Single layers: calculated electron affinity, band gap and ionisation energy

The table below collects the calculated electron affinity, band gap and ionisation energy of 13 single layers, obtained with PBE0@PBE in GPAW 26.7.0. All structures had first been relaxed with rev-vdW-DF2.

\begin{tabular}{lrrr}
\hline
crystal & electron affinity (eV) & band gap (eV) & ionisation energy (eV) \\
\hline
Sn2BiSb3Te8 & 3.86 & 1.383 & 5.238 \\
Si3H & 3.13 & 2.164 & 5.298 \\
GeSe & 2.85 & 2.217 & 5.071 \\
PbSe & 2.64 & 2.561 & 5.205 \\
CdPSe3 & 3.61 & 2.967 & 6.578 \\
SnPS3 & 3.51 & 2.978 & 6.492 \\
GeSnO2 & 3.36 & 3.220 & 6.579 \\
GeI2 & 3.07 & 3.575 & 6.643 \\
InI & 2.04 & 3.583 & 5.622 \\
AlTlBr4 & 3.12 & 4.197 & 7.318 \\
CdMoTeO6 & 4.00 & 5.327 & 9.327 \\
BaSnF4 & 0.88 & 5.881 & 6.758 \\
BN & 0.69 & 6.334 & 7.019 \\
\hline
\end{tabular}

Where the ionisation energy is higher, the band gap is usually larger too. An exception appears with Sn2BiSb3Te8 and GeSe. Although Sn2BiSb3Te8 has the higher ionisation energy (5.238 eV against 5.071 eV), its band gap of 1.383 eV is smaller than the 2.217 eV of GeSe.

The band gap ranges from 1.383 eV for Sn2BiSb3Te8 to 6.334 eV for BN. Although GeI2 and BaSnF4 are almost alike in ionisation energy, at 6.643 eV and 6.758 eV, their band gaps of 3.575 eV and 5.881 eV are clearly apart.